**Computed density and refractive index of crystals that contain bromine**

PBE+D3(BJ) calculations with Quantum ESPRESSO 7.5 were performed for 11 crystals that contain bromine, and the resulting density and refractive index are given in the table.

| crystal | structure | density (g/cm³) | long-wavelength refractive index |
|---|---|---|---|
| BeBrCl | Ima2 | 2.8 | 1.693 |
| MgBr2 | CdI2 type | 3.9 | 1.856 |
| BeIBr | Ima2 | 4.0 | 1.873 |
| Al2Se2BrCl | Pmm2 | 4.0 | 2.376 |
| Be4I5Br3 | P1 | 4.1 | 1.899 |
| GaSBr | Pmmn | 4.4 | 2.535 |
| LiCuBr2 | P-4m2 | 4.4 | 2.029 |
| BiBr3 | P-31m | 5.3 | 2.224 |
| CdHgBr4 | P-4m2 | 5.3 | 2.079 |
| Au2BrCl | I-4m2 | 8.1 | 2.385 |
| AuBr | P4_2/ncm | 8.4 | 2.516 |

The upper end of the density range is occupied by AuBr (8.4 g/cm³) and the lower end by BeBrCl (2.8 g/cm³). Crystals with a higher refractive index tend to show a higher density as well. An exception is provided by Al2Se2BrCl and LiCuBr2: Al2Se2BrCl has the higher refractive index (2.376 against 2.029), yet its density is lower (4.0 g/cm³ against 4.4 g/cm³). A similar exception is presented by GaSBr and BiBr3. For GaSBr, a higher refractive index was calculated (2.535, compared with 2.224 for BiBr3), but the density obtained for GaSBr (4.4 g/cm³) is lower than that of BiBr3, which amounts to 5.3 g/cm³. Averaged over the 3 crystals that contain beryllium, the density amounts to 3.6 g/cm³. The average over the rest of the table is 5.5 g/cm³. A close match in refractive index between GaSBr (2.535) and AuBr (2.516) is not reflected in the density, which amounts to 4.4 g/cm³ and 8.4 g/cm³, respectively.